Calculations with PBEsol, run in VASP 6.6.1, gave the density of states near the Fermi level and work function of 16 films with (100) faces, which are listed in the table.

| crystal | crystal structure | film | DOS within 0.2 eV of the Fermi level (states/eV per atom) | work function (eV) |
|---|---|---|---|---|
| Cu3Si(100) | I4/mmm | 7.2 Å | 0.260 | 4.684 |
| Pt4SiGe(100) | C2/m | 10.0 Å | 0.286 | 4.963 |
| In2Te(100) | C2/m | 12.9 Å | 0.346 | 4.421 |
| CrP2(100) | C2/m | 14.1 Å | 0.394 | 4.607 |
| In4CuAg(100) | I422 | 13.5 Å | 0.415 | 4.060 |
| ZrTi2TaSi4(100) | – | 10 Å, Ta at the surface | 0.496 | 4.141 |
| Ni4PtSi2Ge(100) | – | 9 Å, Pt at the surface | 0.497 | 5.109 |
| WAs2(100) | C2/m | 7.9 Å | 0.638 | 4.664 |
| NaMnSb(100) | P4/nmm | 10.8 Å | 0.672 | 3.485 |
| Hf2Si(100) | – | 10 Å, Hf at the surface | 0.708 | 3.099 |
| TiSi(100) | Cmmm | 7.3 Å | 0.728 | 3.945 |
| HfSi2(100) | Cmcm | 3.7 Å | 0.796 | 4.495 |
| CaFe2As2(100) | I4/mmm | 7.9 Å | 0.818 | 4.102 |
| ZrTiSn2(100) | Pmn2_1 | 8.5 Å | 0.849 | 3.937 |
| Zr2Hf2CuAu(100) | C2/m | 22.5 Å | 0.955 | 3.954 |
| YMnSi(100) | P4/nmm | 7.8 Å | 0.960 | 3.462 |

The work function ranged from 3.099 eV for Hf2Si(100) to 5.109 eV for Ni4PtSi2Ge(100), so these two crystals had the smallest and the largest work function in the set. The density of states near the Fermi level and the work function mostly ran in opposite directions: crystals with a higher density of states near the Fermi level generally showed a smaller work function.

Against this tendency, Zr2Hf2CuAu(100) had a higher density of states near the Fermi level than Hf2Si(100) (0.955 states/eV per atom against 0.708 states/eV per atom) but a work function that was larger (3.954 eV against 3.099 eV). ZrTi2TaSi4(100) and Ni4PtSi2Ge(100) had nearly the same density of states near the Fermi level (0.496 states/eV per atom and 0.497 states/eV per atom) but a clearly different work function: 4.141 eV against 5.109 eV.